vdW-DF-cx calculations in VASP give the densities of states near the Fermi level shown below for 12 crystals that contain oxygen. All crystal structures had been relaxed with PBE before these calculations. Mean atomic masses come directly from the formulas, not from the calculations.

| crystal | DOS within 0.2 eV of the Fermi level (states/eV per atom) | mean atomic mass (u) |
|---|---|---|
| MgCuO2 (Cm) | 0.730 | 29.96 |
| CuO (P4_2/mmc) | 0.565 | 39.77 |
| Sr2TiNbO6 (P4/mmm) | 0.201 | 41.20 |
| Sr2ZrNbO6 (P4/mmm) | 0.213 | 45.54 |
| La2AlFeO6 (P4/mmm) | 0.279 | 45.66 |
| Sr2NbSnO6 (P4/mmm) | 0.284 | 48.29 |
| NbWO5 (Amm2) | 0.461 | 50.96 |
| WMoO5 (Amm2) | 0.360 | 51.40 |
| RuWO5 (Amm2) | 0.262 | 52.13 |
| Ba2FeMoO6 (Fm-3m) | 0.209 | 52.24 |
| Ba2CoMoO6 (Fm-3m) | 0.466 | 52.55 |
| IrWO5 (Amm2) | 0.262 | 65.15 |

The mean atomic mass and the density of states near the Fermi level show no clear relation in this table. Similar mean atomic mass, different density of states near the Fermi level: Ba2FeMoO6 has 52.24 u and 0.209 states/eV per atom, Ba2CoMoO6 has 52.55 u and 0.466 states/eV per atom. Crystals that contain strontium (3 in all) average 0.233 states/eV per atom in density of states near the Fermi level, against 0.399 states/eV per atom for the remaining ones.